Here are 12 crystals of space group Cm, each with its effective hole mass, formation energy and minimum direct gap as calculated by rev-vdW-DF2. The calculations were run in Quantum ESPRESSO.

```
crystal,hole mass (mₑ),formation energy (eV/atom),minimum direct gap (eV)
AlB5N6,0.98,-1.16,2.87
GaInS2,0.39,-0.63,1.64
In6TeSe2S3,0.13,-0.52,0.33
Ge7SnSe8,0.37,-0.26,0.87
W3Se2S4,0.75,-0.82,1.70
Pb4TeSe2S,0.20,-0.49,0.89
B5SbN6,1.26,-0.94,3.19
Mo4TeSe7,1.11,-0.62,1.06
W4TeSe6S,0.99,-0.52,1.20
Ge4TeSeS2,0.50,-0.25,0.91
CdSnI3Br,0.94,-0.87,2.18
Zr2Se3S,0.33,-1.45,0.35
```

As a rule of thumb, the minimum direct gap follows the effective hole mass here. A crystal whose effective hole mass is larger mostly has a minimum direct gap that is larger. One exception is Mo4TeSe7. Its effective hole mass of 1.11 mₑ is larger than the 0.75 mₑ of W3Se2S4, but its minimum direct gap, at 1.06 eV, is smaller than that of W3Se2S4, at 1.70 eV. Likewise, when W4TeSe6S is compared with CdSnI3Br, the effective hole mass is larger for W4TeSe6S (0.99 mₑ, against 0.94 mₑ for CdSnI3Br), but the minimum direct gap of W4TeSe6S is smaller than that of CdSnI3Br, with 1.20 eV against 2.18 eV. No crystal here exceeds B5SbN6 in minimum direct gap, which reaches 3.19 eV, and none falls below In6TeSe2S3, at 0.33 eV. The 8 crystals that contain selenium have a mean minimum direct gap of 0.91 eV, while the rest average 2.47 eV. Although AlB5N6 and W4TeSe6S share almost the same effective hole mass, 0.98 mₑ and 0.99 mₑ, the minimum direct gap of AlB5N6 is 2.87 eV and that of W4TeSe6S is 1.20 eV. Calculations of this kind do not show whether all of these crystals can actually be made, and some of them exist only on paper.